# Comparison of outward shift of the neighbours and maximum shift of a host atom across point defects in crystals that contain phosphorus

The following values of outward shift of the neighbours and maximum shift of a host atom were computed for 14 point defects in crystals that contain phosphorus. All calculations were performed with SevenNet-0 in SevenNet.

| crystal | crystal structure | defect | mean outward shift of neighbours (Å) | max. shift of a host atom (Å) |
|---|---|---|---|---|
| In6Sb2AsP3 | P3m1 | Sb-on-In antisite (site 6 of 6), cell of 36 atoms | 0.090 | 0.104 |
| In4AsP3 | R-3m | P-on-In antisite (next to 6 P), cell of 32 atoms | -0.060 | 0.349 |
| In2AsP | R3m | In-on-P antisite, cell of 28 atoms | 0.175 | 0.195 |
| InP | zinc blende | P vacancy, cell of 31 atoms | -0.357 | 0.357 |
| Al3AsP2 | P3m1 | As vacancy, cell of 23 atoms | -0.343 | 0.361 |
| In5As3P2 | R3m | As vacancy (site 1 of 3), cell of 29 atoms | -0.353 | 0.374 |
| LiPSe2 | Cc | Se vacancy (2-fold site), +2.4% biaxial strain in the (100) plane, cell of 31 atoms | -0.591 | 1.406 |
| Sr2AgAuP2 | P-6m2 | P-on-Ag antisite, cell of 24 atoms | -0.040 | 0.114 |
| In2SbP | P-4m2 | P-on-Sb antisite, cell of 32 atoms | -0.209 | 0.212 |
| Al3In2P5 | R3m | Al vacancy (site 1 of 3), cell of 29 atoms | -0.653 | 2.230 |
| Ta2Nb4AsP5 | Cm | As-on-P antisite (site 2 of 5), cell of 36 atoms | 0.077 | 0.089 |
| GaIn3SbP3 | Pm | Sb-on-In antisite (next to 3 P and 1 Sb), cell of 32 atoms | 0.058 | 0.138 |
| Mg2AlInP2O10 | P2_1 | O vacancy (site 5 of 10), cell of 31 atoms | -0.253 | 0.283 |
| Ga2In2AsP3 | R3m | As-on-P antisite (next to 4 Ga), cell of 32 atoms | 0.070 | 0.081 |

Of the crystals listed, the Al vacancy in Al3In2P5 has the largest maximum shift of a host atom (2.230 Å), while the As-on-P antisite in Ga2In2AsP3 has the smallest maximum shift of a host atom (0.081 Å). As a rule, though not without exceptions, the maximum shift of a host atom is smaller for those crystals whose outward shift of the neighbours is larger. An exception to this is found in the In-on-P antisite in In2AsP and the As-on-P antisite in Ga2In2AsP3. The outward shift of the neighbours of the In-on-P antisite in In2AsP is larger (0.175 Å against 0.070 Å), yet its maximum shift of a host atom is larger, at 0.195 Å compared with 0.081 Å.